Computed maximum zone-centre phonon frequencies without LO shift for crystals of three elements

We calculated the maximum zone-centre phonon frequencies without LO shift of 9 crystals of three elements with PET-OMAD-S in UPET. The table collects the results. Mean atomic masses are obtained from the formulas alone and are not results of the calculations.

\begin{tabular}{lrrr}
\hline
crystal & structure & mean atomic mass (u) & max. phonon at Γ, no LO shift (cm⁻¹) \\
\hline
TaGaC2 & P3m1 & 69 & 772.4 \\
Ti2P4S & P-6m2 & 36 & 488.7 \\
SnPb4Se5 & I-4m2 & 134 & 144.5 \\
Si5GeC4 & P3m1 & 26 & 871.6 \\
HfGe2Sn & R3m & 111 & 244.7 \\
CdSO4 & Pmn2\_1 & 35 & 1107.5 \\
In2SbP & R3m & 96 & 291.9 \\
TiMoN & R3m & 53 & 594.6 \\
MgCdF4 & Cmmm & 35 & 479.7 \\
\hline
\end{tabular}

The maximum zone-centre phonon frequency without LO shift ranges from 144.5 cm⁻¹ for SnPb4Se5 to 1107.5 cm⁻¹ for CdSO4. In general, the maximum zone-centre phonon frequency without LO shift is lower for crystals whose mean atomic mass is higher. One exception is TaGaC2, whose mean atomic mass (69 u) is higher than that of MgCdF4 (35 u) while its maximum zone-centre phonon frequency without LO shift (772.4 cm⁻¹) is higher than that of MgCdF4 (479.7 cm⁻¹).